I calculated the surface energy and mean nearest-neighbour distance of 12 films that contain molybdenum with PBEsol, using VASP, and the table lists the results.

```
crystal         crystal structure    film  surface energy (J/m²)  mean nearest-neighbour distance (Å)
Ti2Mo2CN(100)               I-4m2   8.4 Å                    2.2                                 2.01
TaWMo2Si8(010)               Cmm2   7.9 Å                    2.5                                 2.52
WMo(010)                     Imma   4.4 Å                    3.2                                 2.57
W2Mo3(010)                   Fmmm   4.4 Å                    3.2                                 2.55
ZrMoP2(010)                  Imm2   5.1 Å                    2.5                                 2.43
FeMo2(11-20)            CdI2 type  10.9 Å                    2.8                                 2.58
MoSi2(0001)                P6_222   6.6 Å                    2.3                                 2.51
Ta2WMo2(100)                 C2/m   6.5 Å                    3.4                                 2.62
W3Mo2(010)                   Fmmm   8.9 Å                    3.4                                 2.66
NaMoSO(11-20)                 R3m   6.1 Å                    0.4                                 2.15
WMo5(100)                    P2/m   8.2 Å                    3.4                                 2.56
TaNbMo2(110)              Heusler   6.8 Å                    3.0                                 2.73
```

Where one crystal has a larger mean nearest-neighbour distance than another, its surface energy is usually higher too. TaNbMo2(110) has a larger mean nearest-neighbour distance than WMo5(100) (2.73 Å against 2.56 Å), yet its surface energy is lower: 3.0 J/m² against 3.4 J/m².

Likewise, FeMo2(11-20) runs against the tendency when set beside W2Mo3(010): its mean nearest-neighbour distance is larger (2.58 Å against 2.55 Å), while its surface energy is lower (2.8 J/m² against 3.2 J/m²). The mean nearest-neighbour distance ranges from 2.01 Å for Ti2Mo2CN(100) to 2.73 Å for TaNbMo2(110).